The table below lists the distance to the site's neighbours and change in volume per atom of 10 point defects in crystals that contain antimony. All values were calculated with PBEsol in the unnamed code.

| crystal | crystal structure | defect | mean distance to neighbours (Å) | change in volume (%) |
|---|---|---|---|---|
| BaSrCa2Sb2O | I4mm | S-doped, cell of 35 atoms | 2.68 | 2.91 |
| In2Ni6BiSb | Pmm2 | 16.7% Mn | 2.62 | 2.59 |
| ZnHgSn2Sb4 | I-4 | 20% Tl | 2.88 | 1.09 |
| SbAs5Te7Se2 | P3m1 | Cl-doped, cell of 45 atoms | 2.90 | 0.45 |
| SrCu2Sb2 | Cmme | Cd-doped, cell of 30 atoms | 2.69 | 0.09 |
| Al2Ga3InSb6 | P31m | Si-doped, cell of 36 atoms | 2.63 | 0.04 |
| Ga4CdSb4Se | R3m | Sn-doped, cell of 30 atoms | 2.61 | -0.28 |
| InSb | wurtzite | 6.25% Cd | 2.78 | -0.77 |
| Al4Sb3As | R3m | S-doped, +3% biaxial strain in the (0001) plane, cell of 32 atoms | 2.54 | -1.53 |
| Tl2BiSbTe4 | P-1 | Cd-doped, cell of 32 atoms | 3.16 | -1.83 |

At the top end, the distance to the site's neighbours of Cd-doped Tl2BiSbTe4 was 3.16 Å. At the bottom end was S-doped Al4Sb3As, with a distance to the site's neighbours of 2.54 Å. Within this set of crystals, change in volume per atom and distance to the site's neighbours showed no clear connection.